Calculations with PBE in the unnamed code gave the volumes per atom shown here for 9 crystals that contain lithium. Unlike the other quantities, the mean atomic mass requires no calculation beyond the formula.

| crystal | structure | mean atomic mass (u) | volume per atom (Å³) |
|---|---|---|---|
| LiH2 | R3m | 3 | 7.6 |
| LiF | C2 | 13 | 12.4 |
| LiF | P4/mmm | 13 | 16.2 |
| Li3Sc | P6_3/mmc | 16 | 20.8 |
| Li2Sc | Pccm | 20 | 22.7 |
| Li7Sb | R-3m | 21 | 18.9 |
| Li5Ru2 | P6/mmm | 34 | 18.7 |
| LiSb2 | I4/mmm | 83 | 25.5 |
| LiBi3 | P4/mmm | 158 | 32.2 |

Across the table, the volume per atom ranges from 7.6 Å³ for LiH2 to 32.2 Å³ for LiBi3. Where the mean atomic mass is higher, the volume per atom is mostly larger as well. The tendency does not hold in every case. Compare Li5Ru2 and Li3Sc: the former has the higher mean atomic mass (34 u against 16 u), but its volume per atom is smaller (18.7 Å³ against 20.8 Å³).